**A table of maximum atomic spin moment and maximum gap near the Fermi level for point defects in crystals that contain gallium**

The table we put together listed the maximum atomic spin moment and maximum gap near the Fermi level of 11 point defects in crystals that contain gallium, all calculated with HSE06 in VASP 6.6.1. The structures we used had already been relaxed with PBEsol, a different method from the one used here.

| crystal | crystal structure | defect | max. spin moment of an atom (μB) | max. gap near the Fermi level (eV) |
|---|---|---|---|---|
| GaInN2 | P3m1 | In vacancy (site 2 of 2), cell of 31 atoms | 0.6 | 0.749 |
| AlGaIn4N6 | P3m1 | In vacancy (site 3 of 4), cell of 35 atoms | 0.5 | 1.013 |
| GaAl3N4 | P-43m | Al vacancy, cell of 31 atoms | 0.5 | 2.324 |
| Ga2InN3 | P3m1 | N interstitial, cell of 25 atoms | 0.4 | 0.250 |
| GaBAsP | R3m | P vacancy, −1.2% biaxial strain in the (0001) plane, cell of 27 atoms | 0.3 | 0.612 |
| Al2GaN3 | P3m1 | Hg-doped, cell of 48 atoms | 0.2 | 2.684 |
| GaIn5As2N4 | P31m | Si-doped, cell of 36 atoms | 0.2 | 0.321 |
| ScGa2InO6 | R3 | 25% Zn | 0.1 | 3.960 |
| GaIn5S6 | – | Ge-doped, sheet, cell of 36 atoms | 0.1 | 2.098 |
| Al5GaSb4P2 | Cm | Sb vacancy (site 2 of 4), cell of 35 atoms | 0.1 | 0.432 |
| GaInAs2 | P3m1 | As-on-In antisite, cell of 36 atoms | 0.0 | 0.448 |

- For maximum gap near the Fermi level, the range ran from 0.250 eV for the N interstitial in Ga2InN3 up to 3.960 eV for ScGa2InO6 with 25% Zn.
- The maximum gaps near the Fermi level and maximum atomic spin moments in the table did not line up in any clear way.
- When we split the table, the 3 crystals that contain arsenic averaged a maximum gap near the Fermi level of 0.460 eV and the rest one of 1.689 eV.